# Densities of states near the Fermi level for a set of crystals that contain arsenic

Calculations with PBEsol, carried out in SIESTA, provide the densities of states near the Fermi level of the 14 crystals that contain arsenic listed in the table below. The calculations were performed on crystal structures that had first been relaxed with PBE. It should be kept in mind that the mean atomic mass follows from the formula and is therefore not an outcome of the calculations.

```
crystal     structure  mean atomic mass (u)  DOS within 0.2 eV of the Fermi level (states/eV per atom)
AlGaAsN          P3m1                 46.41                                                      0.147
Sn5As3            R3m                102.29                                                      0.568
B2AsN             R3m                 27.64                                                      0.037
Ga2AsN            R3m                 57.09                                                      0.135
LaGeAs          I-4m2                 95.49                                                      0.483
Al2B2Sb3As        R3m                 64.47                                                      0.085
La2Au2SnAs      P-6m2                144.23                                                      0.750
ZnGeAs2           R3m                 71.96                                                      0.170
ZnGaHgAs2        P2/m                 97.11                                                      0.350
BaRu2As2       I4/mmm                 97.86                                                      0.361
BeGeAs2           R3m                 57.87                                                      0.049
GaInAs2N4        P3m1                 48.80                                                      0.126
AlB4As5           R3m                 44.48                                                      0.053
Ga2SbAs           R3m                 84.03                                                      0.027
```

- The highest density of states near the Fermi level in the table belongs to La2Au2SnAs, at 0.750 states/eV per atom, while the lowest is that of Ga2SbAs, at 0.027 states/eV per atom.
- In most cases, a higher density of states near the Fermi level is accompanied by a higher mean atomic mass.
- AlGaAsN departs from this tendency: its density of states near the Fermi level is higher than that of Ga2SbAs (0.147 states/eV per atom against 0.027 states/eV per atom), yet its mean atomic mass is lower (46.41 u against 84.03 u).